The table below gives calculated net spin moments per atom for 10 crystals that contain manganese, obtained with vdW-DF2 as implemented in SIESTA. All structures were relaxed with PBEsol in an earlier step, and were not relaxed again for these calculations. Mean atomic masses are included for reference and are derived from the formulae, not from the calculations.

| crystal | net moment per atom (μB) | mean atomic mass (u) |
|---|---|---|
| Mn2ZnS3 (C2/m) | 1.52 | 45 |
| Mn2ZnS3 (C2/c) | 1.50 | 45 |
| Ti2MnNiO6 (R3) | 0.70 | 31 |
| MnIn2AgSe4 (I-42m) | 0.53 | 89 |
| MnIn2AgSe2S2 (Fmm2) | 0.53 | 77 |
| MnIn2AgS4 (I-42m) | 0.52 | 65 |
| MnFeCoPt (Pmm2) | 0.00 | 91 |
| BaMn2Sn2 (I4/mmm) | 0.00 | 97 |
| MnFeCoPd (P4mm) | 0.00 | 69 |
| MnTe (Cmc2_1) | 0.00 | 91 |

The 4 crystals that contain sulfur have a mean net spin moment per atom of 1.02 μB. For the remaining entries the mean is 0.20 μB. In most cases, the entries with a higher mean atomic mass are those with a smaller net spin moment per atom. The trend does not hold for MnIn2AgSe4 and MnFeCoPd. Although MnIn2AgSe4 has the higher mean atomic mass of the two (89 u versus 69 u), its net spin moment per atom of 0.53 μB is larger than that of MnFeCoPd (0.00 μB).